Crystals that contain boron compared by elastic constant C44, elastic constant C11 and density

The elastic constant C44, elastic constant C11 and density of 9 crystals that contain boron were calculated with SevenNet at the SevenNet-0 level and are collected in the table.

| crystal | structure | C44 (GPa) | C11 (GPa) | density (g/cm³) |
|---|---|---|---|---|
| TaB2 | P6_3/mmc | 95 | 478.3 | 11.4 |
| Al4GaBN6 | P3m1 | 74 | 156.4 | 3.8 |
| Nb4BP2C | P-3m1 | 91 | 270.2 | 6.7 |
| InCu2BTe4 | I-4 | 17 | 62.4 | 6.0 |
| Mg2Ni3B | R-3m | 36 | 235.5 | 5.5 |
| ZrCoBC | P4/nmm | 48 | 315.4 | 6.6 |
| Al2GaBAs4 | P3m1 | 27 | 99.6 | 4.3 |
| In2BAs2P | I-4m2 | 5 | 83.2 | 5.3 |
| ZrHfIr6B | P4mm | 55 | 419.3 | 17.7 |

The elastic constant C11 generally follows the density: where one is higher, the other is usually higher. Not every pair fits. InCu2BTe4 has a density of 6.0 g/cm³ and Al4GaBN6 one of 3.8 g/cm³, yet the elastic constant C11 of InCu2BTe4 (62.4 GPa) is lower than that of Al4GaBN6 (156.4 GPa). At the top end, ZrHfIr6B reaches a density of 17.7 g/cm³, and at the bottom end Al4GaBN6 has 3.8 g/cm³.